Here are the calculated density, volume per atom and formation energy of 8 crystals that contain gallium. Method: PET-OMat-S, run in UPET.

```
crystal	structure	density (g/cm³)	volume per atom (Å³)	formation energy (eV/atom)
Ga8Sb3As5	Cm	5.158	26.112	-0.24
Ga5SbAs4	R3m	5.106	25.043	-0.27
Al2GaIn2As5	C2	4.685	25.802	-0.35
Ga2Au2Te3Se	Fmm2	4.638	44.538	-0.05
Ga2AsP	Pmn2_1	4.569	22.290	-0.36
GaAlAs2	Cm	4.325	23.666	-0.40
Al2GaAs2P	Imm2	3.720	22.654	-0.46
AlGaS3	Cc	2.826	22.670	-0.86
```

Crystals with a higher formation energy mostly have a higher density as well. The trend fails for Ga2Au2Te3Se and Ga5SbAs4. Ga2Au2Te3Se has the higher formation energy of the two, -0.05 eV/atom against -0.27 eV/atom. Still, its density is lower, at 4.638 g/cm³ against 5.106 g/cm³. These calculations do not show whether all of these crystals can be made. Some exist only on paper.